Table of change in volume per atom, maximum gap near the Fermi level and substitution energy for iodine-doped crystals that contain selenium

For 15 iodine-doped crystals that contain selenium we calculated the change in volume per atom, maximum gap near the Fermi level and substitution energy with PBEsol in the unnamed plane-wave code, and the results are gathered in the table below.

| crystal | crystal structure | defect | change in volume (%) | max. gap near the Fermi level (eV) | substitution energy (eV) |
|---|---|---|---|---|---|
| Ag3SeNO3 | R3c | I-doped, cell of 32 atoms | 2.102 | 0.76 | 2.0 |
| Zn5Be2Se3S4 | R3m | I-doped, cell of 42 atoms | 1.179 | 1.58 | 2.4 |
| BaScCuSe3 | Cmcm | I-doped, cell of 36 atoms | 1.942 | 0.63 | 1.3 |
| SrGa2Te2Se2 | Cccm | I-doped, cell of 28 atoms | 1.350 | 0.84 | 0.7 |
| Cd8Se3S5 | P3m1 | I-doped, cell of 48 atoms | 2.294 | 0.54 | 0.9 |
| Mg2CdSe3 | Cc | I-doped, cell of 36 atoms | 2.737 | 1.72 | 1.5 |
| MgSe | wurtzite | I-doped, cell of 72 atoms | 1.505 | 2.45 | 1.9 |
| Pb3SeS2 | I4/mmm | I-doped, cell of 30 atoms | 2.019 | 0.26 | 0.6 |
| Zn3Cd3TeSe5 | P3m1 | I-doped, cell of 36 atoms | 3.061 | 0.34 | 1.0 |
| Mg2Zn2HgSe5 | I-4m2 | I-doped, cell of 50 atoms | 2.036 | 0.78 | 1.3 |
| Cd5TeSeS3 | R3m | I-doped, cell of 40 atoms | 1.152 | 0.32 | 0.2 |
| Mg2Cd3Se5 | I-4m2 | I-doped, cell of 50 atoms | 1.880 | 1.19 | 0.9 |
| Sc2SeO2 | I4/mmm | I-doped, cell of 25 atoms | 1.972 | 1.26 | 0.9 |
| HfCu2Se3 | C2/m | I-doped, cell of 24 atoms | 3.053 | 0.56 | 1.4 |
| Mg2ZnCdSe4 | I-42m | I-doped, cell of 32 atoms | 3.042 | 1.51 | 1.4 |

Knowing the substitution energy of a crystal here does not tell you much about its change in volume per atom, since the two are not related in any obvious way. The defects are neutral, and their energies refer to atoms exchanged with the pure elements.